## Calculated mean nearest-neighbour distance and density of states near the Fermi level for crystals that contain iridium

Here are 9 crystals that contain iridium with their mean nearest-neighbour distance and density of states near the Fermi level, calculated with r2SCAN using the unnamed plane-wave code. Keep in mind that the mean atomic mass comes from the formula, not from the calculations.

```
crystal,mean atomic mass (u),mean nearest-neighbour distance (Å),DOS within 0.2 eV of the Fermi level (states/eV per atom)
IrS2 (rutile),85,2.328,0.843
AlInIr6 (P4/mmm),162,2.707,0.980
TaIr (P4/mmm),187,2.795,0.705
TaIr3 (P6_3/mmc),189,2.735,0.335
Al3RhIr2 (P4/mmm),95,2.583,0.207
IrSe2 (rutile),117,2.460,1.128
IrO2 (rutile),75,1.958,0.472
IrRu (P-3m1),147,2.658,0.941
Al5Co2NiIr2 (P2/m),70,2.491,0.393
```

Between the mean atomic mass and the density of states near the Fermi level there is no clear connection in these results. For TaIr and TaIr3, a similar mean atomic mass (187 u, 189 u) goes with a clearly different density of states near the Fermi level (0.705 states/eV per atom, 0.335 states/eV per atom).